Calculations with PBE+D4 in CP2K supply the electron affinity, ionisation energy and minimum direct gap of 13 films that contain aluminium, which the following table sets side by side. All calculations start from crystal structures that PBE has already relaxed.

| crystal | crystal structure | film | electron affinity (eV) | ionisation energy (eV) | minimum direct gap (eV) |
|---|---|---|---|---|---|
| Al2O3(10-11) | R-3c | 7.9 Å | 3.7 | 7.296 | 3.671 |
| LuAlO3(11-20) | R3c | 10.5 Å | 2.5 | 6.192 | 3.668 |
| AlN(10-10) | wurtzite | 5.4 Å | 3.0 | 5.628 | 2.722 |
| Al4GaP5(11-20) | R3m | 7.8 Å | 4.5 | 5.890 | 1.607 |
| AlGaO3(001) | C2/m | 16.8 Å | 5.8 | 7.149 | 1.574 |
| AlGa4P5(100) | Imm2 | 7.8 Å | 4.2 | 5.580 | 1.386 |
| AlGa3SbAs3(11-20) | P3m1 | 8.3 Å | 3.8 | 4.947 | 1.381 |
| Al4SbAsP2(010) | Cm | 8.1 Å | 4.3 | 5.448 | 1.323 |
| AlAs(110) | zinc blende | 10.1 Å | 4.6 | 5.391 | 1.304 |
| Al2InAs2P(100) | Imm2 | 6.1 Å | 4.9 | 5.383 | 0.697 |
| AlGa2As3(11-20) | P3m1 | 6.1 Å | 4.6 | 5.000 | 0.654 |
| Al2CS(11-20) | R-3m | 6.4 Å | 4.3 | 4.745 | 0.654 |
| AlGaPN(11-20) | R3m | 8.7 Å | 4.4 | 4.659 | 0.395 |

The largest minimum direct gap belongs to Al2O3(10-11) (3.671 eV) and the smallest to AlGaPN(11-20) (0.395 eV). Crystals with a higher ionisation energy mostly have a larger minimum direct gap as well. With an ionisation energy of 7.149 eV, AlGaO3(001) outranks AlN(10-10) at 5.628 eV. Its minimum direct gap, however, comes out smaller: 1.574 eV for AlGaO3(001) against 2.722 eV for AlN(10-10). AlN(10-10) and AlGa4P5(100) have nearly the same ionisation energy, 5.628 eV and 5.580 eV, but clearly different minimum direct gaps, 2.722 eV and 1.386 eV. Among the crystals, 3 contain oxygen. Their mean minimum direct gap is 2.971 eV, against 1.212 eV for all the others.